The density of states near the Fermi level and net spin moment per atom of some crystals of space group P-3m1

Below are 7 crystals of space group P-3m1. Their density of states near the Fermi level and net spin moment per atom come from calculations with WC in SIESTA.

```
crystal	DOS within 0.2 eV of the Fermi level (states/eV per atom)	net moment per atom (μB)
CaMn2Sb2	1.114	1.724
Cr4Sn2CN	0.712	0.500
CoNi2	1.165	1.002
ZrCrN2	0.342	0.590
CaMn2Bi2	0.948	1.832
ZrVN2	0.588	0.252
Mn4Sn2CN	0.794	0.887
```

Crystals with a higher density of states near the Fermi level mostly have a larger net spin moment per atom as well. This is a trend, not a strict rule. An exception is CoNi2. Its density of states near the Fermi level is higher than that of CaMn2Bi2, at 1.165 states/eV per atom against 0.948 states/eV per atom. Its net spin moment per atom is smaller, though, at 1.002 μB against 1.832 μB. In the table, the net spin moment per atom ranges from 0.252 μB for ZrVN2 to 1.832 μB for CaMn2Bi2. So CaMn2Bi2 has the largest net spin moment per atom and ZrVN2 the smallest net spin moment per atom. 4 crystals in the table contain nitrogen. Their mean net spin moment per atom is 0.557 μB. The other crystals have a mean net spin moment per atom of 1.519 μB.